### A table of change in volume per atom and distance to the site's neighbours for point defects in crystals that contain germanium

For 8 point defects in crystals that contain germanium, the change in volume per atom and distance to the site's neighbours were calculated with r2SCAN in VASP, and the results are collected below.

| crystal | crystal structure | defect | change in volume (%) | mean distance to neighbours (Å) |
|---|---|---|---|---|
| ZnCu2GeTe4 | I-42m | Mn-doped, cell of 32 atoms | 2.00 | 2.69 |
| Si4GeSn | Cm | In-doped, cell of 36 atoms | 1.25 | 2.63 |
| LaAuGe | P6_3mc | 12.5% Al | 0.15 | 2.55 |
| Cu2HgGeS4 | I-42m | In-doped, cell of 32 atoms | 0.87 | 2.54 |
| Si5Ge7 | R3 | As-doped, cell of 24 atoms | 1.07 | 2.48 |
| Si4Ge | Cm | 16.7% Ga | 0.10 | 2.39 |
| SiGe | Imm2 | 20% S | -2.09 | 2.28 |
| Ge3N4 | P6_3/m | 16.7% Ni | 0.27 | 1.85 |

Of the crystals in the table, Mn-doped ZnCu2GeTe4 has the largest change in volume per atom, at 2.00 %, while SiGe with 20% S has the smallest, at -2.09 %. Crystals with a larger change in volume per atom tend to have a larger distance to the site's neighbours as well. Not every pair fits, however. Compared with LaAuGe with 12.5% Al, As-doped Si5Ge7 has the larger change in volume per atom, 1.07 % against 0.15 %, and still its distance to the site's neighbours of 2.48 Å is smaller than the 2.55 Å of LaAuGe with 12.5% Al. Ge3N4 with 16.7% Ni and Si4Ge with 16.7% Ga likewise break the trend: Ge3N4 with 16.7% Ni has the larger change in volume per atom (0.27 % against 0.10 %), yet its distance to the site's neighbours of 1.85 Å is smaller than the 2.39 Å found for Si4Ge with 16.7% Ga.